### Comparing outward shift of the neighbours, density of states near the Fermi level and maximum shift of a host atom among point defects in crystals that contain indium

We begin with a table of 8 point defects in crystals that contain indium. It shows the outward shift of the neighbours, density of states near the Fermi level and maximum shift of a host atom of each crystal, calculated in VASP 6.6.1 with PBEsol.

| crystal | crystal structure | defect | mean outward shift of neighbours (Å) | DOS within 0.4 eV of the Fermi level (states/eV per atom) | max. shift of a host atom (Å) |
|---|---|---|---|---|---|
| LiInO | P4/mmm | In-on-Li antisite, −1.5% biaxial strain in the (001) plane, cell of 24 atoms | 0.04 | 0.153 | 0.08 |
| InBP2 | R3m | B-on-P antisite (4-fold site), cell of 28 atoms | −0.15 | 0.162 | 0.26 |
| Ga2InSbAs2 | P3m1 | Sb-on-In antisite, cell of 24 atoms | 0.12 | 0.173 | 0.16 |
| LiInCuAu | F-43m | Au-on-In antisite, cell of 32 atoms | −0.08 | 0.266 | 0.13 |
| AlInPt | half-Heusler | Al-on-Pt antisite, cell of 24 atoms | 0.08 | 0.369 | 0.15 |
| AlIn2SbP2 | P-3m1 | In vacancy, cell of 23 atoms | 0.12 | 0.384 | 0.41 |
| BaIn2SiGe | I4mm | Ge vacancy, cell of 24 atoms | −0.12 | 0.417 | 0.18 |
| MnInNi2 | Heusler | In-on-Mn antisite, cell of 32 atoms | 0.04 | 0.660 | 0.04 |

The outward shift of the neighbours does not follow the density of states near the Fermi level in any clear way here.